The values below were calculated, not measured. They cover minimum direct gaps for 8 crystals of space group Imm2 that contain oxygen and were obtained with PBEsol in Quantum ESPRESSO. Relaxation of the structures had been done with PBE, ahead of the calculations listed here. Mean atomic masses were taken from the formulas and were not a result of the calculations.

```json
[
  {"crystal": "MgZn2O3", "minimum direct gap (eV)": 1.349, "mean atomic mass (u)": 33.84},
  {"crystal": "BaHfAl2O6", "minimum direct gap (eV)": 3.894, "mean atomic mass (u)": 46.58},
  {"crystal": "SrZrAl2O6", "minimum direct gap (eV)": 3.453, "mean atomic mass (u)": 32.88},
  {"crystal": "BaSrZr2O6", "minimum direct gap (eV)": 3.490, "mean atomic mass (u)": 50.34},
  {"crystal": "BaTi2PbO6", "minimum direct gap (eV)": 2.522, "mean atomic mass (u)": 53.63},
  {"crystal": "LiNO2", "minimum direct gap (eV)": 2.289, "mean atomic mass (u)": 13.24},
  {"crystal": "NaLaZr2O6", "minimum direct gap (eV)": 3.780, "mean atomic mass (u)": 44.03},
  {"crystal": "HfAl2PbO6", "minimum direct gap (eV)": 3.337, "mean atomic mass (u)": 53.56}
]
```

- Of the crystals listed, BaHfAl2O6 had the largest minimum direct gap, 3.894 eV, and MgZn2O3 the smallest minimum direct gap, 1.349 eV.
- The minimum direct gap and the mean atomic mass did not follow each other in any clear way here.
- With a minimum direct gap of 3.453 eV, SrZrAl2O6 was close to BaSrZr2O6 at 3.490 eV. In mean atomic mass, however, the two stood apart, at 32.88 u and 50.34 u.
- Of the crystals listed, 3 contain zirconium. Their mean minimum direct gap was 3.574 eV, that of the others 2.678 eV.